Results for point defects in crystals that contain tantalum: gap between filled and empty levels, change in volume per atom and maximum atomic spin moment

The gap between filled and empty levels, change in volume per atom and maximum atomic spin moment of 8 point defects in crystals that contain tantalum were computed with PBEsol. The unnamed code was used for all runs, and the table shows the results.

```
crystal    crystal structure                      defect  gap between filled and empty levels (eV)  change in volume (%)  max. spin moment of an atom (μB)
TaAlO4                  C2/m   P-doped, cell of 36 atoms                                     0.829                   4.2                              0.35
Ta3VO10                 Amm2  Hf-doped, cell of 42 atoms                                     0.344                   2.3                              0.20
MgTa2O6               Pmn2_1   P-doped, cell of 36 atoms                                     0.311                   1.9                              0.32
TaGaO4                  P2/c   P-doped, cell of 24 atoms                                     0.073                   5.0                              0.12
ScTaO4                  P2/c                      25% Hf                                     0.000                   1.6                              0.12
Ta3NbN4O4                 Cm  Ti-doped, cell of 48 atoms                                     0.000                  -0.5                              0.09
TaNbV2O10                 Pm                        5% N                                     0.000                   0.1                              0.37
Ba2LaTaO6                R-3  Mo-doped, cell of 40 atoms                                     0.000                  -0.5                              0.52
```

As a tendency, the gap between filled and empty levels is larger in crystals whose change in volume per atom is larger. Compare P-doped TaGaO4 with Hf-doped Ta3VO10. The change in volume per atom is 5.0 % for P-doped TaGaO4 and 2.3 % for Hf-doped Ta3VO10. The gap between filled and empty levels is 0.073 eV for P-doped TaGaO4 and 0.344 eV for Hf-doped Ta3VO10, so it is smaller for the crystal with the larger change in volume per atom.